# Net spin moment per atom and density of states near the Fermi level of films with (11-20) faces

I calculated the net spin moment per atom and density of states near the Fermi level of 9 films with (11-20) faces with PBEsol in FLEUR MaX-R8.1, and the table below lists the results. Geometries: relaxed earlier with PBE, then kept fixed for these calculations.

| crystal | crystal structure | film | net moment per atom (μB) | DOS within 0.2 eV of the Fermi level (states/eV per atom) |
|---|---|---|---|---|
| CoRh2(11-20) | – | 8 Å, Co at the surface | 1.07 | 1.9 |
| CoRh(11-20) | WC type | 9.3 Å | 1.34 | 1.3 |
| CoPt(11-20) | R-3m | 8.1 Å | 1.17 | 1.3 |
| CoCu(11-20) | R-3m | 7.5 Å | 0.86 | 1.1 |
| NiCu(11-20) | R-3m | 7.5 Å | 0.19 | 1.1 |
| Ni2Au5Pd3(11-20) | – | 7 Å, Ni at the surface | 0.22 | 0.9 |
| FePd(11-20) | R-3m | 9.5 Å | 1.64 | 0.9 |
| MnCu(11-20) | R-3m | 9.0 Å | 1.81 | 0.9 |
| TiMnSb2(11-20) | P-3m1 | 8.0 Å | 1.02 | 0.7 |

I find no clear relation between the net spin moment per atom and the density of states near the Fermi level in this table. The net spin moment per atom runs from 0.19 μB for NiCu(11-20) up to 1.81 μB for MnCu(11-20).